Lattice parameter c, minimum optical phonon frequency and maximum zone-centre phonon frequency without LO shift for crystals of space group I-42d that contain sulfur

This section collects lattice parameter c, minimum optical phonon frequency and maximum zone-centre phonon frequency without LO shift for 6 crystals of space group I-42d that contain sulfur. All values are my own PBE results from GPAW 26.7.0.

<table>
<tr><th>crystal</th><th>c (Å)</th><th>min. optical phonon at Γ (cm⁻¹)</th><th>max. phonon at Γ, no LO shift (cm⁻¹)</th></tr>
<tr><td>AgGaS2</td><td>10.68</td><td>35.24</td><td>344</td></tr>
<tr><td>YCuS2</td><td>12.14</td><td>50.01</td><td>307</td></tr>
<tr><td>GeS2</td><td>9.10</td><td>85.52</td><td>391</td></tr>
<tr><td>LiInS2</td><td>11.30</td><td>85.78</td><td>360</td></tr>
<tr><td>SiS2</td><td>8.73</td><td>109.31</td><td>530</td></tr>
<tr><td>LiGaS2</td><td>10.45</td><td>115.10</td><td>367</td></tr>
</table>

I find the largest value of lattice parameter c for YCuS2, 12.14 Å, and the smallest for SiS2, 8.73 Å. Where the lattice parameter c is larger, the maximum zone-centre phonon frequency without LO shift tends to be lower. The tendency does not hold for LiInS2 and AgGaS2. Although LiInS2 has the larger lattice parameter c, 11.30 Å compared with 10.68 Å, its maximum zone-centre phonon frequency without LO shift of 360 cm⁻¹ is higher than the 344 cm⁻¹ of AgGaS2.